We report the calculated mean nearest-neighbour distance, work function and band gap of 11 single layers. All values come from PBEsol runs in VASP.

| crystal | mean nearest-neighbour distance (Å) | work function (eV) | band gap (eV) |
|---|---|---|---|
| TiSiTe | 2.6450 | 4.79 | 0.00 |
| Ta2AgS4 | 2.4979 | 5.63 | 0.00 |
| In4Te3S3 | 2.6544 | 5.34 | 0.00 |
| NbMoO4 | 2.0288 | 7.38 | 0.00 |
| VCrBr6 | 2.4838 | 5.53 | 0.00 |
| RhO2 | 1.9832 | 6.88 | 0.00 |
| VSnSe3S | 2.4438 | 5.40 | 0.00 |
| VSnSeS3 | 2.3940 | 5.62 | 0.00 |
| ReWTe4 | 2.6860 | 4.39 | 0.00 |
| TaV2S6 | 2.3580 | 5.96 | 0.00 |
| NbW2Se3S3 | 2.4492 | 5.50 | 0.00 |

A larger work function mostly goes with a smaller mean nearest-neighbour distance. The trend does not hold for Ta2AgS4 and VSnSe3S. Although the work function of Ta2AgS4 is larger (5.63 eV versus 5.40 eV), its mean nearest-neighbour distance, 2.4979 Å, is larger than that of VSnSe3S, 2.4438 Å. The largest mean nearest-neighbour distance belongs to ReWTe4 (2.6860 Å), the smallest to RhO2 (1.9832 Å).